Table of defect formation energy, outward shift of the neighbours, maximum shift of a host atom and gap between filled and empty levels for point defects in crystals that contain zirconium

Listed below are 8 point defects in crystals that contain zirconium with their defect formation energy, outward shift of the neighbours, maximum shift of a host atom and gap between filled and empty levels, all calculated in the unnamed code with r2SCAN.

| crystal | crystal structure | defect | defect formation energy (eV) | mean outward shift of neighbours (Å) | max. shift of a host atom (Å) | gap between filled and empty levels (eV) |
|---|---|---|---|---|---|---|
| Zr3Ni3Sb4 | I-43d | Ni vacancy, cell of 39 atoms | 1.2 | -0.1 | 0.1 | 0.263 |
| Y2Zr2O7 | Fd-3m | Y vacancy, cell of 43 atoms | 15.2 | 0.2 | 0.3 | 0.000 |
| Ba4Zr3SnO12 | P4/mmm | O vacancy (site 2 of 5), cell of 39 atoms | 7.0 | 0.0 | 0.1 | 0.000 |
| Zr3N4 | Fd-3m | N vacancy, cell of 27 atoms | 3.7 | 0.1 | 0.1 | 0.000 |
| ScZrAgSe4 | Imma | Sc vacancy, cell of 27 atoms | 7.2 | 0.0 | 0.2 | 0.000 |
| Ba2ZrTiO6 | Fm-3m | Ti-on-Zr antisite, cell of 40 atoms | 0.9 | -0.1 | 0.2 | 2.862 |
| ZrSi2Ge2SnN8 | Pm | Si-on-Ge antisite (site 2 of 2), cell of 28 atoms | -2.3 | -0.1 | 0.1 | 2.448 |
| ZrHf2Te2S4 | – | Zr-on-Hf antisite, sheet, cell of 36 atoms | -0.1 | 0.0 | 0.0 | 0.849 |

As a rule, the defect formation energy is lower where the gap between filled and empty levels is larger, with some exceptions. One exception is the Ti-on-Zr antisite in Ba2ZrTiO6. It has a larger gap between filled and empty levels than the Si-on-Ge antisite in ZrSi2Ge2SnN8, 2.862 eV against 2.448 eV, but a higher defect formation energy, 0.9 eV against -2.3 eV. Energies are for neutral defects and refer to the pure elements as the source and sink of atoms.